### Minimum direct gap and ionisation energy across a set of single layers

The following table summarises calculated minimum direct gap and ionisation energy for 7 single layers, obtained with r2SCAN+D3(BJ) in GPAW 26.7.0. The crystal structures were not relaxed with the method used for the properties but, in a preceding step, with PBEsol.

```
crystal	minimum direct gap (eV)	ionisation energy (eV)
Sb2Te3	1.092	5.037
AgBr	2.264	6.655
AgCl	2.331	7.112
AgI	2.546	5.838
SnO	3.174	5.696
MgCdCl4	5.111	8.294
CaCl2	6.697	8.578
```

On the whole, the minimum direct gap follows the ionisation energy, with crystals of higher ionisation energy mostly showing a larger minimum direct gap. Comparing AgBr with SnO shows a departure from the tendency: AgBr has the higher ionisation energy (6.655 eV versus 5.696 eV) but the smaller minimum direct gap (2.264 eV versus 3.174 eV). For the 3 crystals that contain chlorine, the minimum direct gap averages 4.713 eV. The remaining entries average 2.269 eV.